The minimum direct gap and formation energy of 9 crystals of space group Cmc2_1 are given below. These values come from calculations with PBE in Quantum ESPRESSO 7.5. The mean atomic mass is not a calculated result. It follows directly from the chemical formula.

| crystal | minimum direct gap (eV) | formation energy (eV/atom) | mean atomic mass (u) |
|---|---|---|---|
| HfSiTe4 | 0.557 | −0.4239 | 119.5 |
| TaTlO4 | 0.995 | −1.8903 | 74.9 |
| TaInO4 | 2.171 | −2.2314 | 60.0 |
| TaGaO4 | 2.490 | −2.2416 | 52.4 |
| ScTaO4 | 3.486 | −3.0692 | 48.3 |
| TaAlO4 | 3.383 | −2.6937 | 45.3 |
| ScNbO4 | 2.966 | −2.9756 | 33.6 |
| MgTi2O5 | 2.874 | −2.9746 | 25.0 |
| CaMgF4 | 6.757 | −3.7104 | 23.4 |

The highest formation energy in the table belongs to HfSiTe4, at −0.4239 eV/atom. The lowest belongs to CaMgF4, at −3.7104 eV/atom. A tendency appears when we sort by the minimum direct gap. As the minimum direct gap becomes larger, the formation energy mostly becomes lower. An exception to the trend: TaAlO4 has a larger minimum direct gap than ScNbO4 (3.383 eV against 2.966 eV), but a higher formation energy (−2.6937 eV/atom against −2.9756 eV/atom). Take TaAlO4 −2.6937 eV/atom, TaGaO4 −2.2416 eV/atom, TaInO4 −2.2314 eV/atom, TaTlO4 −1.8903 eV/atom. From one member to the next, a single element is replaced by the one below it in its group. Each step increases the formation energy.